Computed density of states near the Fermi level, work function and mean nearest-neighbour distance of selected films that contain tungsten

The calculations used r2SCAN as implemented in the unnamed plane-wave code. They were carried out for 12 films that contain tungsten. The table gives the resulting density of states near the Fermi level, work function and mean nearest-neighbour distance.

```
crystal          crystal structure                     film  DOS within 0.2 eV of the Fermi level (states/eV per atom)  work function (eV)  mean nearest-neighbour distance (Å)
NbWMo(001)                       –  10 Å, Mo at the surface                                                        1.4                3.76                                 2.71
TaW(100)                      Cmmm                    6.4 Å                                                        1.4                4.00                                 2.64
W3MoSi8(010)                  Cmmm                    3.9 Å                                                        1.0                4.53                                 2.49
WSiGe(010)                    Pmmn                    4.0 Å                                                        1.0                4.59                                 2.56
Ta10CoRuW8(110)                  –   9 Å, Co at the surface                                                        0.8                4.79                                 2.69
HfWN2(11-20)                 P-6m2                    4.4 Å                                                        0.8                4.09                                 2.09
NbW2Mo3(100)                  C2/m                   14.2 Å                                                        0.6                4.08                                 2.68
WMo5(100)                     P2/m                   10.8 Å                                                        0.6                3.98                                 2.59
W2SiC(11-20)                 P-6m2                    7.4 Å                                                        0.4                4.47                                 2.20
Nb2WCN2(010)                  Amm2                    8.8 Å                                                        0.4                4.26                                 2.14
WC(10-10)                 wurtzite                   10.8 Å                                                        0.3                4.33                                 1.99
TiWO4(100)                    Pmma                    5.9 Å                                                        0.2                3.84                                 1.86
```

Crystals with a higher density of states near the Fermi level mostly have a larger mean nearest-neighbour distance as well. An exception appears with W3MoSi8(010) and NbW2Mo3(100). With 1.0 states/eV per atom, W3MoSi8(010) has the higher density of states near the Fermi level, while NbW2Mo3(100) has 0.6 states/eV per atom. The mean nearest-neighbour distance of W3MoSi8(010), 2.49 Å, is smaller than the 2.68 Å of NbW2Mo3(100). Sorted by mean nearest-neighbour distance, the table starts with TiWO4(100) at 1.86 Å. It ends with NbWMo(001) at 2.71 Å.